**The electron affinity, minimum direct gap and ionisation energy of films with (11-20) faces**

For 7 films with (11-20) faces we compute the electron affinity, minimum direct gap and ionisation energy with revPBE+D3(BJ), using GPAW 26.7.0, and collect the results in the table below. The crystal structures used here come from an earlier relaxation with PBEsol.

```json
[
  {"crystal": "HgCdSe2(11-20)", "crystal structure": "P3m1", "film": "8.7 Å", "electron affinity (eV)": 4.3, "minimum direct gap (eV)": 1.2, "ionisation energy (eV)": 5.5},
  {"crystal": "Cd2AsCl(11-20)", "crystal structure": "P3m1", "film": "8.9 Å", "electron affinity (eV)": 4.2, "minimum direct gap (eV)": 0.8, "ionisation energy (eV)": 5.0},
  {"crystal": "GaSb(11-20)", "crystal structure": "wurtzite", "film": "8.6 Å", "electron affinity (eV)": 3.7, "minimum direct gap (eV)": 1.4, "ionisation energy (eV)": 4.7},
  {"crystal": "MgZnSe2(11-20)", "crystal structure": "–", "film": "10 Å, Se at the surface", "electron affinity (eV)": 3.4, "minimum direct gap (eV)": 2.4, "ionisation energy (eV)": 5.9},
  {"crystal": "Mg5Zn5Se6O4(11-20)", "crystal structure": "–", "film": "10 Å, O at the surface", "electron affinity (eV)": 3.4, "minimum direct gap (eV)": 1.9, "ionisation energy (eV)": 5.2},
  {"crystal": "MgCdSe2(11-20)", "crystal structure": "R3m", "film": "4.3 Å", "electron affinity (eV)": 3.3, "minimum direct gap (eV)": 2.7, "ionisation energy (eV)": 6.0},
  {"crystal": "Mg5Zn5Te4Se6(11-20)", "crystal structure": "–", "film": "10 Å, Te at the surface", "electron affinity (eV)": 3.2, "minimum direct gap (eV)": 2.4, "ionisation energy (eV)": 5.6}
]
```

As a rule, though not without exception, the crystals with the larger minimum direct gap also show the higher ionisation energy. Compare GaSb(11-20) with HgCdSe2(11-20). The minimum direct gap of GaSb(11-20) is larger (1.4 eV against 1.2 eV), while its ionisation energy is lower (4.7 eV against 5.5 eV). If we separate the 4 crystals that contain magnesium from the rest, their mean ionisation energy is 5.7 eV, against 5.1 eV for the remainder. For the ionisation energy, MgCdSe2(11-20) marks the upper end of the table at 6.0 eV, and GaSb(11-20) marks the lower end at 4.7 eV.